For this part of the report, 14 crystals of four elements were calculated with LDA in VASP, and their formation energy and effective hole mass are given in the table.

```
crystal,formation energy (eV/atom),hole mass (mₑ)
Zn6Te3SeS2 (Cm),-0.56,0.26
ZnCdSeS (P3m1),-0.67,0.28
YScAl2N4 (Pmmm),-1.57,0.30
TaSn2BiO6 (I4/m),-1.93,0.45
Sc3AlInN5 (Imm2),-1.62,0.49
MgZnCdO3 (Cm),-1.97,0.58
NaAg2PS4 (I-42m),-0.50,0.61
NaAg2AsS4 (I-42m),-0.37,0.64
Be2SiSnN4 (Ama2),-0.98,0.68
SiGe2SnO8 (C2/m),-2.30,1.31
Th2SiGeO8 (I-4m2),-3.45,1.32
BaHf2PbO6 (Amm2),-3.37,1.59
Sr2HfTiO6 (I4/m),-3.70,1.92
LuHf2NbO8 (Cmm2),-3.69,2.67
```

Crystals with a larger effective hole mass tended to have a lower formation energy. This did not hold for NaAg2AsS4 and YScAl2N4. The effective hole mass of NaAg2AsS4 was larger, 0.64 mₑ against 0.30 mₑ, yet its formation energy was higher, -0.37 eV/atom against -1.57 eV/atom. A second departure from the tendency appeared for NaAg2PS4 against TaSn2BiO6. The larger effective hole mass belonged to NaAg2PS4 (0.61 mₑ, compared with 0.45 mₑ for TaSn2BiO6), but the formation energy we calculated for NaAg2PS4 (-0.50 eV/atom) is higher than that for TaSn2BiO6 (-1.93 eV/atom). The largest effective hole mass in the table was found for LuHf2NbO8, at 2.67 mₑ, while the smallest effective hole mass was that of Zn6Te3SeS2, at 0.26 mₑ. Splitting the table into the 3 crystals that contain hafnium and the rest gave a mean effective hole mass of 2.06 mₑ for the first group and 0.63 mₑ for the second.